## Point defects in crystals that contain silicon: maximum atomic spin moment and maximum gap near the Fermi level

Each row of the table is one of 9 point defects in crystals that contain silicon. The columns give the maximum atomic spin moment and maximum gap near the Fermi level. These are results of LDA calculations in GPAW 26.7.0. Structure relaxation was done separately, with PBE.

```
crystal,crystal structure,defect,max. spin moment of an atom (μB),max. gap near the Fermi level (eV)
Si3N4,I-43d,"In-doped, cell of 28 atoms",0.0,3.60
Si2GeN4,I-42d,12.5% In,0.1,2.51
Si3GeO8,C2,"Ag-doped, cell of 24 atoms",0.1,2.21
Ca2SiCO6,R32,25% Na,0.1,3.61
Si2GeO6,C2,4.17% H,0.2,2.15
Ge2SiN4,I-42d,"Ge vacancy, cell of 27 atoms",0.2,1.73
Al2SiO5,P-1,"Al vacancy (site 3 of 4), cell of 31 atoms",0.3,4.94
ZrHfSi2O8,I-4m2,"Si vacancy (site 2 of 2), cell of 35 atoms",0.5,3.73
Hf2SiGeO8,I-4,"Nb-doped, cell of 24 atoms",0.7,2.79
```

No crystal in the table has a maximum gap near the Fermi level above that of the Al vacancy in Al2SiO5, which is 4.94 eV. No crystal has one below that of the Ge vacancy in Ge2SiN4, which is 1.73 eV. In this table the maximum gap near the Fermi level and the maximum atomic spin moment show no clear relation. Averaged over the 5 crystals that contain germanium, the maximum gap near the Fermi level is 2.28 eV. Averaged over the others, it is 3.97 eV.